### Elastic constant C11 and mean nearest-neighbour distance in crystals that contain phosphorus, calculated values

The elastic constant C11 and mean nearest-neighbour distance of 10 crystals that contain phosphorus are given below. Each value is a calculated result. The calculations used PET-MAD-S 1.6 in UPET 0.3.1.

| crystal | structure | C11 (GPa) | mean nearest-neighbour distance (Å) |
|---|---|---|---|
| B4Sb2AsP | P3m1 | 270.61 | 2.1043 |
| AlGaBP3 | P3m1 | 179.64 | 2.1676 |
| In6PN5 | P3m1 | 180.42 | 2.1882 |
| Al3As2P | P3m1 | 135.39 | 2.4146 |
| ScAlP2 | P3m1 | 103.33 | 2.4217 |
| MgCuPCl | I-4m2 | 25.40 | 2.4712 |
| AlGa2Sb2P | P3m1 | 100.11 | 2.5101 |
| In5As3P2 | R3m | 100.06 | 2.5896 |
| Mg6As3P | R-3m | 103.90 | 2.6133 |
| In5SbAs3P | R3m | 90.77 | 2.6326 |

Of all crystals here, B4Sb2AsP has the highest elastic constant C11. Its value is 270.61 GPa. The lowest elastic constant C11 is that of MgCuPCl, at 25.40 GPa. The mean nearest-neighbour distance mostly falls as the elastic constant C11 grows. A few crystals may break this pattern. Mg6As3P and MgCuPCl go against this tendency. Mg6As3P has the higher elastic constant C11, 103.90 GPa against 25.40 GPa. Yet its mean nearest-neighbour distance is larger, 2.6133 Å against 2.4712 Å.